Results for crystals of space group I4/mmm: mean nearest-neighbour distance, formation energy and density

For this table we calculated the mean nearest-neighbour distance, formation energy and density of 12 crystals of space group I4/mmm, using PET-OMat-S as implemented in UPET 0.3.1. The mean atomic mass column needs no calculation of its own, since the formula fixes it.

| crystal | mean nearest-neighbour distance (Å) | formation energy (eV/atom) | mean atomic mass (u) | density (g/cm³) |
|---|---|---|---|---|
| Ba2BeN2 | 2.019 | -0.71 | 62.34 | 4.9 |
| YFe2B2 | 2.187 | -0.44 | 44.44 | 6.0 |
| LaCo2B2 | 2.205 | -0.48 | 55.68 | 7.0 |
| YPd2Si2 | 2.547 | -0.95 | 71.58 | 6.9 |
| YCu2Ge2 | 2.572 | -0.52 | 72.25 | 7.1 |
| Ga2TeS2 | 2.701 | 0.00 | 66.23 | 5.4 |
| Ta2V | 2.745 | 0.03 | 137.61 | 13.7 |
| TaPd3 | 2.778 | -0.48 | 125.05 | 13.3 |
| Ti3Ag | 2.824 | 0.07 | 62.87 | 6.1 |
| InAu3 | 2.924 | -0.13 | 176.43 | 15.5 |
| Hf2Ag | 3.022 | -0.13 | 154.95 | 12.4 |
| AgSn2 | 3.066 | 0.02 | 115.10 | 7.9 |

Crystals with a higher density tend to have a higher mean atomic mass as well, though not in every case. One exception is LaCo2B2. Its density is higher than that of Ga2TeS2 (7.0 g/cm³ against 5.4 g/cm³), yet its mean atomic mass is lower (55.68 u against 66.23 u). Even with heavier atoms, Ga2TeS2 is less dense than LaCo2B2, since its volume per atom of 20.45 Å³ is larger than the 13.24 Å³ of LaCo2B2. Among the crystals in the table, InAu3 has the highest density at 15.5 g/cm³, and Ba2BeN2 has the lowest at 4.9 g/cm³.